# Calculated mean nearest-neighbour distance, work function and density of states near the Fermi level of films that contain aluminium

Collected here are the mean nearest-neighbour distance, work function and density of states near the Fermi level of 6 films that contain aluminium, as obtained from PBEsol calculations in VASP.

```
crystal        crystal structure                    film  mean nearest-neighbour distance (Å)  work function (eV)  DOS within 0.2 eV of the Fermi level (states/eV per atom)
AlCu(10-10)                    –  7 Å, Cu at the surface                                 2.47                 4.3                                                      0.286
AlCuAg(010)                 Imm2                   6.3 Å                                 2.55                 4.2                                                      0.296
ZnAl2(10-10)           CdI2 type                  12.1 Å                                 2.70                 4.3                                                      0.349
Al2CuIr(110)                Cmme                   4.3 Å                                 2.49                 4.7                                                      0.564
Al5Ni4Pt(110)             P4/mmm                   4.1 Å                                 2.46                 4.9                                                      0.723
TaAlNiRu(110)               P4mm                   8.4 Å                                 2.51                 4.5                                                      0.738
```

At one end of the range lies Al5Ni4Pt(110), with a work function of 4.9 eV. At the other lies AlCuAg(010), with 4.2 eV. In most cases, a crystal with a higher density of states near the Fermi level also has a larger work function. An exception to the tendency is found in AlCuAg(010) and AlCu(10-10), where the density of states near the Fermi level is higher for AlCuAg(010) (0.296 states/eV per atom versus 0.286 states/eV per atom) while the work function of AlCuAg(010) is smaller (4.2 eV versus 4.3 eV).